Calculated distance to the site's neighbours and change in volume per atom of point defects in crystals that contain lithium

This page collects distance to the site's neighbours and change in volume per atom for 13 point defects in crystals that contain lithium. All values come from r2SCAN calculations in GPAW 26.7.0.

```
crystal,crystal structure,defect,mean distance to neighbours (Å),change in volume (%)
LiC6,P6/mmm,8.33% B,1.499,4.416
Li2Se3C,P6_3/mcm,16.7% B,1.952,0.716
Na2LiAlH6,Fm-3m,"Pb-doped, cell of 40 atoms",2.140,13.654
NaLiY2S4,C2/m,25% Hf,2.601,-3.868
Li2GaRh,F-43m,"Pd-doped, cell of 32 atoms",2.616,0.702
Li2S,antifluorite,5% Cl,2.637,0.334
LiAl,Fd-3m,12.5% Zn,2.670,-2.192
Li2CdPd,Heusler,25% In,2.720,-0.050
Li3P,P6_3/mmc,"Se-doped, cell of 24 atoms",2.731,1.154
LiAu3,Cu3Au type,25% Pd,2.889,1.103
Li2Ga,Cmcm,"Hg-doped, cell of 36 atoms",2.935,1.146
Li2Sn5,P4/mbm,10% Bi,3.150,2.118
NaLi3S2,Fd-3m,"Sr-doped, cell of 24 atoms",3.155,6.723
```

Sr-doped NaLi3S2 shows the largest distance to the site's neighbours in the table, at 3.155 Å, while LiC6 with 8.33% B has the smallest, at 1.499 Å. The change in volume per atom does not follow the distance to the site's neighbours in any clear way here.